The table lists the band gaps of 8 crystals of space group Cm, which we calculate with HSEsol in VASP 6.6.1. A relaxation with r2SCAN precedes these calculations and fixes the structures. Unlike the other columns, the mean atomic mass depends only on the formula.

| crystal | band gap (eV) | mean atomic mass (u) |
|---|---|---|
| Sc2TiGeO7 | 5.91 | 29 |
| Sc3AlGaN5 | 1.86 | 30 |
| ZrHfSi2O8 | 5.80 | 38 |
| MgCdO2 | 2.33 | 42 |
| ZnCdO2 | 1.37 | 52 |
| Lu2TiNbO7 | 1.12 | 55 |
| Ti2SnPb3O9 | 3.55 | 65 |
| HgCdTe2 | 0.55 | 142 |

The band gap ranges from 0.55 eV for HgCdTe2 to 5.91 eV for Sc2TiGeO7. Crystals with a larger band gap mostly have a lower mean atomic mass. One exception involves Ti2SnPb3O9 and Sc3AlGaN5. The band gap of Ti2SnPb3O9 is larger (3.55 eV against 1.86 eV), but its mean atomic mass is higher (65 u against 30 u). The mean band gap reaches 1.42 eV among the 3 crystals that contain cadmium and 3.65 eV among the rest.